The values in this table were calculated, not taken from elsewhere: formation energy, mean nearest-neighbour distance and density for 6 crystals that contain ruthenium, from rev-vdW-DF2 runs in Quantum ESPRESSO. I took the mean atomic mass directly from the formula, as it did not come out of the calculations.

```
crystal  structure  formation energy (eV/atom)  mean nearest-neighbour distance (Å)  mean atomic mass (u)  density (g/cm³)
TaNbRu2     P4/mmm                     −0.2650                               2.7112                 119.0            12.47
RuS2      P6_3/mmc                     −0.2756                               2.3781                  55.1             5.17
RuS2     CdI2 type                     −0.3432                               2.3711                  55.1             5.48
RuS2          Pa-3                     −0.7476                               2.2696                  55.1             6.13
BaRuN2         R3m                      0.1732                               2.0380                  66.6             6.54
RuPbN2         R3m                      0.5292                               2.0089                  84.1             8.80
```

There was a general tendency for a higher mean atomic mass to go with a higher formation energy. One exception was TaNbRu2: its mean atomic mass was higher than that of BaRuN2 (119.0 u against 66.6 u), yet its formation energy was lower (−0.2650 eV/atom against 0.1732 eV/atom). Of all the crystals in the table, RuPbN2 came out with the highest formation energy, 0.5292 eV/atom, while RuS2 (Pa-3) came out with the lowest formation energy, −0.7476 eV/atom. Averaged over the 3 crystals that contain sulfur, the formation energy was −0.4555 eV/atom. For the others the mean was 0.1458 eV/atom.